We report calculated band gap and formation energy for 20 crystals that contain strontium. Calculations used PBE in ABINIT. The mean atomic masses listed are formula-based values, not calculation results. Band gaps calculated with PBE are typically smaller than measured values.

| crystal | structure | mean atomic mass (u) | band gap (eV) | formation energy (eV/atom) |
|---|---|---|---|---|
| SrCaTi2O6 | Amm2 | 31.94 | 2.089 | -3.12 |
| Sr2Fe2O5 | P4/mmm | 40.77 | 0.000 | -2.04 |
| SrMgZnN2 | P2/c | 41.06 | 1.060 | -0.50 |
| Sr2Ni2O5 | P4/mmm | 41.40 | 0.000 | -1.63 |
| SrCuF3 | P2/m | 41.63 | 2.338 | -2.67 |
| SrF2 | rutile | 41.87 | 6.262 | -3.85 |
| Sr2ClF3 | R3m | 44.61 | 5.851 | -3.55 |
| Sr2HN | R-3m | 47.56 | 1.799 | -0.63 |
| Sr2RuO4 | I4/mmm | 48.62 | 0.000 | -2.08 |
| Sr2RuSnO6 | P4/mmm | 49.10 | 0.000 | -1.91 |
| Sr2HfTiO6 | P4/mmm | 49.76 | 1.835 | -3.21 |
| BaSrF4 | P4/nmm | 50.16 | 6.549 | -3.88 |
| BaSrF4 | P4/mmm | 50.16 | 6.430 | -3.88 |
| Sr2In2O5 | Ima2 | 53.88 | 1.017 | -2.07 |
| BaSrCuO3 | C2/m | 56.08 | 0.000 | -2.00 |
| SrHfO3 | cubic perovskite | 62.82 | 3.804 | -3.30 |
| Ba2SrHf3O9 | P4/mmm | 69.45 | 3.665 | -3.32 |
| BaSr3I4F4 | I4mm | 81.98 | 4.273 | -2.92 |
| Ba2SrBiP | P4/mmm | 120.45 | 0.000 | -0.96 |
| Cs5Sr2Bi2Sb | I4mm | 137.95 | 0.000 | -0.55 |

For the subset of 6 crystals that contain fluorine, the mean formation energy is -3.46 eV/atom. For the remaining crystals it is -1.95 eV/atom. A higher formation energy is mostly accompanied by a smaller band gap. Compared with Sr2RuO4, Sr2HN has a higher formation energy (-0.63 eV/atom against -2.08 eV/atom), while its band gap is larger (1.799 eV against 0.000 eV). SrMgZnN2 and Sr2Fe2O5 also depart from the trend. SrMgZnN2 has the higher formation energy (-0.50 eV/atom against -2.04 eV/atom), but its band gap is larger than that of Sr2Fe2O5 (1.060 eV against 0.000 eV).